Computed effective hole mass and band gap, crystals of space group P3m1 that contain sulfur

The effective hole mass and band gap shown here were calculated for 10 crystals of space group P3m1 that contain sulfur with VASP 6.6.1 at the PBEsol level.

```
crystal	hole mass (mₑ)	band gap (eV)
Zn6BeHgS8	0.7	1.215
Cd5HgSeS5	0.2	0.408
Zn4CdS5	0.6	1.414
BeCd5Se3S3	0.3	0.717
Mg3HgTe3S	0.2	0.594
Ga2CS	0.3	1.117
ZnSnSeS	0.3	0.660
MgBeCd2S4	0.5	1.696
Mg3Cd4HgSe4S4	0.4	1.161
Mg3ZnSe2S2	0.6	1.963
```

Splitting the table by whether the crystals contain zinc gives a mean effective hole mass of 0.5 mₑ for those 4 and 0.3 mₑ for the others. Effective hole mass and band gap mostly change together, with larger effective hole masses going along with larger band gaps. Compare Zn6BeHgS8 and MgBeCd2S4. With 0.7 mₑ, the effective hole mass of Zn6BeHgS8 is larger than the 0.5 mₑ of MgBeCd2S4, yet its band gap, 1.215 eV, is smaller than 1.696 eV.

PBEsol tends to give band gaps below the measured values.